Elastic constant C44 and density in crystals that contain molybdenum, computed values

For 13 crystals that contain molybdenum, elastic constant C44 and density were computed using MACE-MPA-0 in MACE, and the results are collected below.

```
crystal	structure	C44 (GPa)	density (g/cm³)
TaNbMoC3	I4mm	149.82	10.11
VCo2MoP4	P-6m2	145.27	6.40
Ta3CrMo2N6	P3m1	136.32	11.75
MoSiGe	P4mm	133.35	7.51
Co3Mo3SiGe2	P-6	114.11	9.08
TaMoN2	P-6	85.28	11.58
NbNiWMo	F-43m	83.69	11.79
Zr3Al2MoN2	P3m1	81.48	5.98
Al5Mo3	P4/mmm	71.01	5.81
TiCo4Mo	R-3m	70.55	8.49
Ti3MoGe4	R3	56.45	6.89
PtIrMo6	Pm-3	55.47	12.90
NiPd2MoGe2	P-4m2	20.41	9.44
```

At 12.90 g/cm³, the density of PtIrMo6 is the highest in the set, while Al5Mo3 sits at the bottom with 5.81 g/cm³. For these entries, density and elastic constant C44 appear unrelated. With densities of 11.75 g/cm³ and 11.79 g/cm³, Ta3CrMo2N6 and NbNiWMo are close, but their elastic constants C44 of 136.32 GPa and 83.69 GPa are not. Averaged over the 3 crystals that contain tantalum, the density is 11.15 g/cm³, against 8.43 g/cm³ for the rest.